### Table of electron affinity and minimum direct gap for films with (11-20) faces that contain sulfur

This table collects calculated values of electron affinity and minimum direct gap for 8 films with (11-20) faces that contain sulfur. The calculations used PBE as implemented in VASP 6.6.1.

```
crystal             crystal structure    film  electron affinity (eV)  minimum direct gap (eV)
La2SO2(11-20)                   P-3m1  10.2 Å                     1.7                    2.555
LiAlS2(11-20)                     R3m   3.8 Å                     2.9                    3.620
MgZnSeS(11-20)                    R3m   4.0 Å                     3.3                    2.965
Zn5Se4S(11-20)                    R3m   4.0 Å                     3.4                    2.478
ScAgS2(11-20)                     R3m   3.8 Å                     3.9                    2.062
Zn3Cd2Te2S3(11-20)                R3m   8.4 Å                     3.9                    1.498
CdHgS2(11-20)                     R3m   4.2 Å                     4.2                    1.621
MgHg4S5(11-20)                    R3m   6.3 Å                     4.5                    1.160
```

Crystals with a larger electron affinity tend to have a smaller minimum direct gap. LiAlS2(11-20) and La2SO2(11-20) form an exception. The electron affinity of LiAlS2(11-20) (2.9 eV) is larger than that of La2SO2(11-20) (1.7 eV). Even so, the minimum direct gap of LiAlS2(11-20) (3.620 eV) is larger than that of La2SO2(11-20) (2.555 eV). The electron affinity ranges from 1.7 eV for La2SO2(11-20) to 4.5 eV for MgHg4S5(11-20).